## Calculated maximum zone-centre phonon frequency without LO shift, minimum optical phonon frequency and formation energy of crystals that contain copper

Calculated maximum zone-centre phonon frequency without LO shift, minimum optical phonon frequency and formation energy are tabulated for 6 crystals that contain copper. Calculations were done with PBE in Quantum ESPRESSO 7.5.

```
crystal            max. phonon at Γ, no LO shift (cm⁻¹)  min. optical phonon at Γ (cm⁻¹)  formation energy (eV/atom)
ScCuTe2 (P3m1)                                      220                            65.31                     -0.7431
CuAgHgI4 (P222)                                     127                            27.41                     -0.3673
InCuSeS (R3m)                                       318                            38.54                     -0.4092
NiCu2 (fluorite)                                    255                           176.54                      0.4437
CoNi2Cu (P4mm)                                      281                           140.20                      0.0519
ZrCu2Au (Heusler)                                   209                           122.56                     -0.2853
```

Where the minimum optical phonon frequency is higher, the formation energy is usually higher as well. The trend is not followed by ScCuTe2 and CuAgHgI4. The minimum optical phonon frequency of ScCuTe2 is higher (65.31 cm⁻¹, against 27.41 cm⁻¹ for CuAgHgI4), while the formation energy of ScCuTe2, at -0.7431 eV/atom, is lower than the -0.3673 eV/atom of CuAgHgI4.